## Calculated values: ionisation energy, surface energy and minimum direct gap of films that contain selenium

This table covers 12 films that contain selenium. For each it gives ionisation energy, surface energy and minimum direct gap, as calculated with r2SCAN using GPAW 26.7.0.

```
crystal            crystal structure    film  ionisation energy (eV)  surface energy (J/m²)  minimum direct gap (eV)
InAgSe2(110)                   I-42d   4.3 Å                     6.1                   0.31                    2.356
Zn2CdSe3(11-20)                 P3m1   4.1 Å                     6.1                   0.30                    2.618
ZnSe(110)                zinc blende  10.0 Å                     5.9                   0.43                    2.322
MgSe(001)                  rock salt   5.4 Å                     5.8                   0.34                    3.315
ZnCd2TeSe2(11-20)               P3m1   6.6 Å                     5.7                   0.37                    1.915
Ca3SeS2(11-20)                 P-6m2   4.0 Å                     5.5                   0.69                    3.271
Mg5Te3Se2(100)                  C2/m  18.3 Å                     5.4                   0.38                    1.726
CdPbTeSe(11-20)                  R3m   4.3 Å                     5.3                   0.16                    2.445
Ge2TeSe(010)                      Cm   6.1 Å                     5.2                   0.36                    1.040
Pb4TeSe2S(001)                  C2/m  21.3 Å                     5.2                   0.40                    0.972
PbSe(001)                  rock salt  15.6 Å                     4.6                   0.24                    0.989
NaCuSe(100)                   P4/nmm   4.0 Å                     2.7                   0.45                    0.346
```

Most pairs of crystals follow one pattern. The one with the larger minimum direct gap also has the higher ionisation energy. One exception is Ca3SeS2(11-20) against InAgSe2(110). Ca3SeS2(11-20) has the larger minimum direct gap (3.271 eV against 2.356 eV), but its ionisation energy is lower: 5.5 eV against 6.1 eV.

CdPbTeSe(11-20) and ZnCd2TeSe2(11-20) likewise do not follow the tendency. With 2.445 eV, the minimum direct gap of CdPbTeSe(11-20) is larger than the 1.915 eV of ZnCd2TeSe2(11-20). Its ionisation energy of 5.3 eV is nonetheless lower than 5.7 eV. Of these crystals, 3 contain zinc. Their mean ionisation energy is 5.9 eV, against 5.1 eV for the others.